Sheets that contain sulfur: mean nearest-neighbour distance and layer spacing

For 17 sheets that contain sulfur, the mean nearest-neighbour distance and layer spacing given below were obtained from PBE+D3(BJ) calculations carried out in VASP 6.6.1.

| crystal | form | mean nearest-neighbour distance (Å) | layer spacing (Å) |
|---|---|---|---|
| SnTeS | 2 layers | 2.7244 | 12.33 |
| Ti2SeS2 | 2 layers | 2.3352 | 9.64 |
| Ta2SiS2 | parallel, S over S | 2.5014 | 9.18 |
| CdSnS3 | 3 layers | 2.5670 | 8.53 |
| Nb2CS2 | 2 layers | 2.3275 | 8.48 |
| In4Se3S | 2 layers | 2.6152 | 8.27 |
| SiSnCS | parallel, Sn over S | 2.0096 | 7.86 |
| GaS | 2 layers | 2.3446 | 7.70 |
| CdSnS2 | 3 layers | 2.5493 | 7.55 |
| MoTeS | parallel, Te over a hollow | 2.5177 | 6.37 |
| HfTeS | turned 180°, S over S | 2.6495 | 6.35 |
| ReSeS | 3 layers | 2.4374 | 6.30 |
| ReWMo2S8 | 2 layers | 2.4002 | 6.03 |
| NbS2 | parallel, S over a hollow | 2.4680 | 5.94 |
| Zr2Hf2Se3S5 | 2 layers | 2.5735 | 5.92 |
| Ta2S5 | 2 layers | 2.4032 | 5.55 |
| PtSnSe3S | 4 layers | 2.5065 | 5.38 |

Within this set, the mean nearest-neighbour distance gives no useful indication of the layer spacing. With 2.7244 Å, SnTeS has the largest mean nearest-neighbour distance of all entries, whereas the mean nearest-neighbour distance of SiSnCS, 2.0096 Å, is the smallest. For Ta2SiS2 and MoTeS, the mean nearest-neighbour distance is almost the same (2.5014 Å versus 2.5177 Å), whereas the layer spacing differs clearly (9.18 Å versus 6.37 Å).